CP2K 2026.2 calculations with PBEsol gave the mean nearest-neighbour distance and density of the 9 crystals that contain vanadium tabulated below. The mean atomic mass is taken from the formula, not from any calculation.

```
crystal	mean nearest-neighbour distance (Å)	density (g/cm³)	mean atomic mass (u)
VSn2 (Fddd)	2.799	7.8	96
V3Si (Pm-3n)	2.400	5.9	45
Ba2ZrVO6 (P4/mmm)	2.163	6.3	51
Nb2VN3 (C2/m)	2.113	7.8	46
Sr2VO4 (I4/mmm)	2.096	5.3	41
K2TaVO6 (P4/mmm)	2.076	5.7	41
Ta2VN3 (P3)	2.017	11.9	76
BiVO4 (P4/nbm)	1.861	7.0	54
MgV2O6 (C2/m)	1.745	3.2	25
```

The highest density belongs to Ta2VN3 (11.9 g/cm³), the lowest density to MgV2O6 (3.2 g/cm³). Crystals with a higher density mostly have a higher mean atomic mass. Against this, Nb2VN3 has a higher density than BiVO4 (7.8 g/cm³ against 7.0 g/cm³) but a lower mean atomic mass (46 u against 54 u). BiVO4 has heavier atoms than Nb2VN3 but is still less dense, since its volume per atom of 12.83 Å³ exceeds the 9.91 Å³ of Nb2VN3. Crystals that contain oxygen (5 in the table) average 5.5 g/cm³ in density, the remaining ones 8.3 g/cm³.